**A table of calculated band gaps for crystals that contain yttrium**

Calculations with r2SCAN in the unnamed plane-wave code gave the band gaps for 13 crystals that contain yttrium, which are tabulated below. Structural relaxation had been performed beforehand with PBE. The column for mean atomic mass followed from the composition alone and did not depend on the calculations.

| crystal | structure | band gap (eV) | mean atomic mass (u) |
|---|---|---|---|
| YGaIn2N4 | I4/mmm | 0.267 | 55.5 |
| YGaIn2O6 | R3 | 2.572 | 48.4 |
| YGa5Co | P4/mmm | 0.000 | 70.9 |
| Y2Al2SiGe | C2/m | 0.000 | 55.4 |
| Y5Si3C | P6_3/mcm | 0.000 | 60.1 |
| YTaGa6 | I4mm | 0.000 | 86.0 |
| La2YAlO6 | P4/mmm | 2.300 | 49.0 |
| Ba2YCu4O8 | Cmmm | 0.000 | 49.7 |
| YGa3O6 | R3 | 3.298 | 39.4 |
| YSc2In3N6 | Cm | 1.871 | 50.6 |
| YGa2InN4 | Cm | 0.994 | 49.9 |
| YGaIn2N4 | Pmm2 | 0.000 | 55.5 |
| YCoO3 | Pnma | 1.009 | 39.2 |

Despite a similar mean atomic mass, 49.0 u for La2YAlO6 and 49.7 u for Ba2YCu4O8, their band gap differed markedly, at 2.300 eV and 0.000 eV. In general, a higher mean atomic mass went together with a smaller band gap, although not in every case. The tendency did not hold for YGaIn2N4 (I4/mmm) compared with Ba2YCu4O8: with a higher mean atomic mass (55.5 u against 49.7 u), YGaIn2N4 (I4/mmm) had a larger band gap, 0.267 eV against 0.000 eV. The mean band gap was 1.836 eV among the 5 crystals that contain oxygen and 0.392 eV among the others.